A table of crystals that contain lithium and their Debye temperature, Young's modulus, bulk modulus and density

The table lists 7 crystals that contain lithium. For each one it gives the Debye temperature, Young's modulus, bulk modulus and density. All values were calculated with PET-OMat-S in UPET.

| crystal | elastic Debye temperature (K) | Young's modulus (GPa) | bulk modulus (GPa) | density (g/cm³) |
|---|---|---|---|---|
| Li6CoBi2 (P-62m) | 207.48 | 35.2 | 24.73 | 4.90 |
| Li5ZrP3 (C2/c) | 462.95 | 75.0 | 46.58 | 2.27 |
| Li3InCo2O6 (C2/m) | 508.64 | 140.2 | 116.95 | 5.24 |
| LiIn2Ir (Heusler) | 240.40 | 95.0 | 98.58 | 10.16 |
| NaLiTaO2 (P3m1) | 328.07 | 88.1 | 80.03 | 6.32 |
| Li18Si7Ge (P3m1) | 553.84 | 69.5 | 38.34 | 1.68 |
| LiCo2O4 (spinel) | 540.46 | 146.6 | 123.92 | 4.83 |

At the top for bulk modulus stands LiCo2O4, with 123.92 GPa. At the bottom stands Li6CoBi2, with 24.73 GPa. Every crystal holds the same place in the ranking by Young's modulus as in the ranking by bulk modulus.